Calculated formation energy and mean nearest-neighbour distance of crystals of space group P3m1 that contain sulfur

We calculated the formation energy and mean nearest-neighbour distance of 12 crystals of space group P3m1 that contain sulfur. The method was rev-vdW-DF2, and the runs were done in VASP. The mean atomic mass needs no calculation of this kind. You can read it off the formula.

```
crystal,formation energy (eV/atom),mean atomic mass (u),mean nearest-neighbour distance (Å)
In4Se3S,-0.5072,91,2.641
ZrSnS4,-1.1097,56,2.579
Mo2Te3S,-0.4047,101,2.632
TiSn3Se5S3,-0.5885,75,2.630
NbMo3Se3S5,-0.9278,65,2.470
Re4Te2Se3S3,-0.1065,111,2.509
Ga4TeSe2S,-0.5110,75,2.475
ZrSnSeS3,-1.0277,64,2.602
ReMoTe2SeS,-0.2531,108,2.558
WSnSe2S2,-0.3403,87,2.551
NbPt3Se7S,-0.4977,105,2.533
Zn3In2S6,-0.7307,56,2.388
```

In the table, Re4Te2Se3S3 has the highest formation energy. That value is -0.1065 eV/atom. At the other end sits ZrSnS4, with -1.1097 eV/atom. Now compare the mean atomic mass with the formation energy. Crystals whose mean atomic mass is higher mostly have a higher formation energy too. This is a tendency, not a strict rule. Compare NbPt3Se7S with WSnSe2S2. The mean atomic mass is 105 u for NbPt3Se7S and 87 u for WSnSe2S2. The formation energy is -0.4977 eV/atom for NbPt3Se7S and -0.3403 eV/atom for WSnSe2S2. So here the trend breaks, since the formation energy of NbPt3Se7S is lower.